Calculations with PET-MAD-S 1.6 in UPET gave the mean nearest-neighbour distance and maximum zone-centre phonon frequency without LO shift of 13 crystals that contain zirconium, which are listed in the table.

| crystal | mean nearest-neighbour distance (Å) | max. phonon at Γ, no LO shift (cm⁻¹) |
|---|---|---|
| Zr2As2S (P6_3/mmc) | 2.640 | 271.97 |
| ZrMo4N5 (Immm) | 2.143 | 627.37 |
| ZrTi2NbSi4 (Pmmm) | 2.610 | 395.21 |
| Zr3Hf3TiN7 (I4mm) | 2.224 | 593.75 |
| Zr2Hf2C3N (R3m) | 2.299 | 647.78 |
| CaZrIn10Rh2 (Pmmm) | 2.855 | 205.33 |
| ZrMoSiC (R3m) | 2.301 | 623.21 |
| ZrSi3 (I4/mmm) | 2.667 | 340.57 |
| Zr3Ag3Hg2 (Pmm2) | 2.956 | 190.76 |
| ZrV3N4 (I4/mmm) | 2.083 | 634.22 |
| Ba2Zr2N3F3 (P4mm) | 2.245 | 852.61 |
| Zr3NbMo2N6 (Cm) | 2.209 | 597.27 |
| ZrHf (Cm) | 3.154 | 169.94 |

A larger mean nearest-neighbour distance tended to go with a lower maximum zone-centre phonon frequency without LO shift in this table. An example that did not follow was Zr2Hf2C3N against Zr3NbMo2N6. The mean nearest-neighbour distance was 2.299 Å for Zr2Hf2C3N and 2.209 Å for Zr3NbMo2N6, yet the maximum zone-centre phonon frequency without LO shift of Zr2Hf2C3N (647.78 cm⁻¹) was higher than that of Zr3NbMo2N6 (597.27 cm⁻¹).